Calculations with MACE-MPA-0 in MACE yield the mean nearest-neighbour distances of the 9 crystals that contain niobium in the table. Only the mean atomic mass is taken directly from the formula.

| crystal | structure | mean atomic mass (u) | mean nearest-neighbour distance (Å) |
|---|---|---|---|
| NbSi2C3 | P3m1 | 31 | 1.9498 |
| Ti3Nb2C2N3 | Imm2 | 40 | 2.1400 |
| Nb4VS8 | P6_3/mmc | 52 | 2.4407 |
| NbMnSi | P-62m | 59 | 2.4771 |
| Ba3TaNbO8 | R3m | 63 | 2.0539 |
| Zr2HfNbN4 | R3m | 64 | 2.2571 |
| Nb2N | P-31m | 67 | 2.1775 |
| Ti2TaNbCo8 | R3m | 70 | 2.4918 |
| NbIr6Ge6 | P6/mmm | 129 | 2.5583 |

The mean nearest-neighbour distance of NbIr6Ge6, 2.5583 Å, is the largest in the table, and that of NbSi2C3, 1.9498 Å, is the smallest. On the whole, the mean nearest-neighbour distance rises with the mean atomic mass, though not in every case. The tendency does not hold for Nb2N and NbMnSi: the mean atomic mass of Nb2N is higher (67 u against 59 u), but its mean nearest-neighbour distance, 2.1775 Å, is smaller than that of NbMnSi, 2.4771 Å. Whether every one of these crystals can be made is not settled by such calculations. Some exist only on paper.